**Young's modulus, bulk modulus and maximum zone-centre phonon frequency without LO shift of crystals of three elements**

The table lists Young's modulus, bulk modulus and maximum zone-centre phonon frequency without LO shift for 18 crystals of three elements, calculated with MACE-MPA-0 in MACE.

```
crystal,structure,Young's modulus (GPa),bulk modulus (GPa),"max. phonon at Γ, no LO shift (cm⁻¹)"
Zr2HfN3,C2/m,336,259,487.88
ZrV3O8,C2/m,240,212,773.41
Al2Ga3Co5,R-3m,238,184,313.23
IrMoSi,half-Heusler,217,269,269.54
HfCoSi,half-Heusler,192,185,286.11
NiWSi2,P4/mmm,168,252,300.68
FeCoNi,P2/m,150,173,257.52
MgSi2B2,Pnnm,130,115,610.95
Ni3PtGe4,P2_1/m,127,123,263.39
PdPtGe2,Pmc2_1,114,128,213.34
Ge5Se3S2,C2/m,83,64,193.51
MgTiPd2,P4/mmm,73,84,249.21
GaInAs2,P-4m2,64,56,228.57
SrGeS3,cubic perovskite,62,56,163.35
HfV3Se8,P1,61,51,216.51
LiAgGe,P6_3/mmc,53,59,322.09
ZnSe3C,R-3c,31,39,656.35
HfNb2O6,C222,29,50,658.99
```

The Young's modulus and the maximum zone-centre phonon frequency without LO shift vary largely independently of one another across the table.